For 10 films with (11-20) faces that contain nitrogen I calculated the minimum direct gap, electron affinity, ionisation energy and surface energy with PBE, using GPAW. The results are in the table.

| crystal | crystal structure | film | minimum direct gap (eV) | electron affinity (eV) | ionisation energy (eV) | surface energy (J/m²) |
|---|---|---|---|---|---|---|
| ScAlN2(11-20) | R-3m | 6.1 Å | 1.661 | 2.52 | 3.863 | 2.38 |
| GaAlN2(11-20) | P3m1 | 4.8 Å | 1.534 | 3.92 | 5.456 | 2.14 |
| InN(11-20) | wurtzite | 7.2 Å | 0.620 | 4.83 | 5.355 | 1.25 |
| AlBN2(11-20) | R3m | 8.6 Å | 2.565 | 2.57 | 5.039 | 1.09 |
| ZnSiN2(11-20) | R3m | 9.2 Å | 1.152 | 4.26 | 5.409 | 0.95 |
| CaHfPN(11-20) | R3m | 7.0 Å | 1.042 | 2.91 | 3.833 | 0.93 |
| CdSiN2(11-20) | R3m | 6.3 Å | 0.748 | 4.58 | 5.254 | 0.41 |
| Al2PN(11-20) | P3m1 | 7.0 Å | 1.526 | 3.80 | 5.328 | 0.36 |
| In2AsN(11-20) | P3m1 | 7.9 Å | 0.498 | 4.55 | 4.933 | 0.19 |
| GaInAsN(11-20) | P3m1 | 5.6 Å | 0.677 | 4.47 | 4.719 | 0.18 |

AlBN2(11-20) has the largest minimum direct gap in the table, 2.565 eV, and In2AsN(11-20) has the smallest minimum direct gap, 0.498 eV. As a rule in this table, a larger electron affinity goes together with a smaller minimum direct gap.

GaAlN2(11-20) and CaHfPN(11-20) go against this. GaAlN2(11-20) has the larger electron affinity of the two, 3.92 eV compared with 2.91 eV, but its minimum direct gap, 1.534 eV, is larger than the 1.042 eV of CaHfPN(11-20). Averaged over the 4 crystals that contain aluminium, the minimum direct gap is 1.821 eV. For the rest it is 0.789 eV.